For 7 crystals that contain aluminium we calculated the elastic constant C11, volume per atom and minimum optical phonon frequency with SevenNet-0, using SevenNet. The results are collected in the table below. It should be borne in mind that the mean atomic mass is determined by the formula and not by the calculations.

\begin{tabular}{lrrrrr}
\hline
crystal & structure & C11 (GPa) & volume per atom (Å³) & min. optical phonon at Γ (cm⁻¹) & mean atomic mass (u) \\
\hline
Al4GaBN6 & P3m1 & 156.40 & 10.045 & 80 & 22.71 \\
Al4InN5 & R3m & 320.70 & 11.676 & 84 & 29.28 \\
Al3CoNiRh & P3m1 & 249.13 & 12.488 & 124 & 50.25 \\
Al4AsP3 & R-3m & 188.54 & 16.696 & 102 & 34.47 \\
AlInAu & half-Heusler & 90.62 & 21.758 & 118 & 112.92 \\
Al5As4P & I-4 & 117.26 & 22.935 & 117 & 46.56 \\
AlIn6As7 & I-4m2 & 72.75 & 28.665 & 28 & 88.60 \\
\hline
\end{tabular}

Al4InN5 shows the highest elastic constant C11 (320.70 GPa) and AlIn6As7 the lowest (72.75 GPa). Crystals with a higher elastic constant C11 generally have a smaller volume per atom.

The comparison of Al3CoNiRh with Al4GaBN6 runs counter to this trend. Although Al3CoNiRh has the higher elastic constant C11 of the two (249.13 GPa against 156.40 GPa), its volume per atom is larger (12.488 Å³ against 10.045 Å³). The 3 crystals that contain arsenic have a mean elastic constant C11 of 126.18 GPa, compared with 204.21 GPa for the remainder.